# Results for formation energies of crystals that contain gallium

The formation energies of 12 crystals that contain gallium were calculated with PBEsol by means of VASP. The values are reported in the table below. No calculation enters the mean atomic mass, which is fixed by the formula of each crystal.

| crystal | structure | formation energy (eV/atom) | mean atomic mass (u) |
|---|---|---|---|
| Cs4NbGaCl12 | R-3m | -1.6655 | 62.20 |
| GaB2N3 | Imm2 | -0.9231 | 22.23 |
| Al3Ga3As2N4 | P3m1 | -0.5255 | 41.33 |
| LiGa2Ir | Heusler | -0.5117 | 84.65 |
| Al4Ga2AsP5 | Cm | -0.4939 | 39.76 |
| Ga2Pt6Ge | P-6 | -0.4160 | 153.62 |
| AlGaCdTe4 | I-4 | -0.3600 | 102.79 |
| Al3GaIn4As4P4 | P1 | -0.3170 | 64.60 |
| GaAlP2 | P2/m | -0.2801 | 39.66 |
| AlGa3As2N2 | Fmm2 | -0.2650 | 51.75 |
| AlGaInSb3 | Pm | -0.0891 | 96.13 |
| MgGaP2C2 | Pmm2 | 0.2337 | 30.00 |

Among the crystals listed, MgGaP2C2 has the highest formation energy, at 0.2337 eV/atom, whereas the lowest formation energy, -1.6655 eV/atom, belongs to Cs4NbGaCl12. For these crystals, knowledge of the mean atomic mass gives no clear indication of the formation energy.